### Point defects in crystals that contain palladium: distance to the site's neighbours and change in volume per atom

The table lists 10 point defects in crystals that contain palladium with their distance to the site's neighbours and change in volume per atom. All values were calculated with r2SCAN in VASP.

```
crystal      crystal structure                      defect  mean distance to neighbours (Å)  change in volume (%)
ZrPdAs                   P-62m  Bi-doped, cell of 27 atoms                             2.89                  2.64
BaPd2              cubic Laves  Au-doped, cell of 24 atoms                             2.84                  0.82
Pd3Sn               Cu3Au type  Sb-doped, cell of 32 atoms                             2.83                 −0.03
CdPd5As                 P4/mmm                      10% Zn                             2.82                 −0.27
MnPd                 CsCl type  Ag-doped, cell of 32 atoms                             2.74                  0.73
LiPd7                    Fm-3m  Cu-doped, cell of 32 atoms                             2.74                  0.01
LaPd2Sb2                P4/nmm                      25% Li                             2.71                  0.51
CuPd                 CsCl type  Pt-doped, cell of 32 atoms                             2.65                  1.12
Ni4Pd3SiGe4               I4mm  Co-doped, cell of 24 atoms                             2.63                 −1.65
TiNbPd2Si2              Pmn2_1                      25% As                             2.63                  1.58
```

Of all crystals here, Bi-doped ZrPdAs has the largest change in volume per atom. Its value is 2.64 %. The smallest change in volume per atom belongs to Co-doped Ni4Pd3SiGe4, with −1.65 %. The change in volume per atom does not follow the distance to the site's neighbours in any clear way here.